### Table of densities of states near the Fermi level for crystals of space group P6_3/mmc

Calculated values of densities of states near the Fermi level are tabulated for 9 crystals of space group P6_3/mmc. The method is LDA and the program FLEUR. All structures were first relaxed using PBEsol. The mean atomic mass column is obtained from the formula, not from the calculations.

| crystal | DOS within 0.2 eV of the Fermi level (states/eV per atom) | mean atomic mass (u) |
|---|---|---|
| Zr2RuC | 0.68 | 74 |
| MnCoSn | 0.80 | 78 |
| MnCoSi | 0.86 | 47 |
| Co3Mo | 1.05 | 68 |
| MnCoGe | 0.86 | 62 |
| Zr3C2 | 0.22 | 60 |
| CuAu2 | 0.29 | 152 |
| Ti2SnC | 0.46 | 57 |
| La3Ag | 1.31 | 131 |

No clear link between the mean atomic mass and the density of states near the Fermi level can be seen here. Of all the entries, La3Ag has the highest density of states near the Fermi level, at 1.31 states/eV per atom. The lowest is that of Zr3C2, at 0.22 states/eV per atom. The 3 crystals that contain carbon have a mean density of states near the Fermi level of 0.45 states/eV per atom. The others average 0.86 states/eV per atom.